### Elemental crystals: elastic constant C11, elastic constant C12, elastic constant C44 and Young's modulus

The table lists the elastic constant C11, elastic constant C12, elastic constant C44 and Young's modulus of 11 elemental crystals, calculated with revPBE in GPAW.

| crystal | structure | C11 (GPa) | C12 (GPa) | C44 (GPa) | Young's modulus (GPa) |
|---|---|---|---|---|---|
| Ir | fcc | 569.42 | 222 | 252.2 | 536.54 |
| W | bcc | 503.83 | 194 | 143.8 | 381.04 |
| Mo | bcc | 446.27 | 153 | 100.5 | 303.68 |
| Pt | fcc | 287.28 | 205 | 67.7 | 153.99 |
| Ta | bcc | 256.12 | 155 | 76.9 | 174.78 |
| Nb | bcc | 235.56 | 129 | 16.8 | 77.50 |
| Cu | fcc | 158.83 | 110 | 72.4 | 124.78 |
| Si | diamond | 149.89 | 54 | 73.4 | 149.76 |
| Au | fcc | 140.19 | 119 | 25.2 | 50.83 |
| Ge | diamond | 98.20 | 36 | 45.9 | 95.86 |
| Sn | diamond | 53.12 | 24 | 25.5 | 50.81 |

The Young's modulus mostly follows the elastic constant C44. A crystal whose elastic constant C44 is higher usually also has a higher Young's modulus. The tendency does not hold for Sn and Nb. With an elastic constant C44 of 25.5 GPa against 16.8 GPa, Sn still has a Young's modulus of 50.81 GPa, which is lower than the 77.50 GPa of Nb. Of all entries, Ir reaches the highest elastic constant C44 with 252.2 GPa, while Nb stays at 16.8 GPa, the lowest value listed.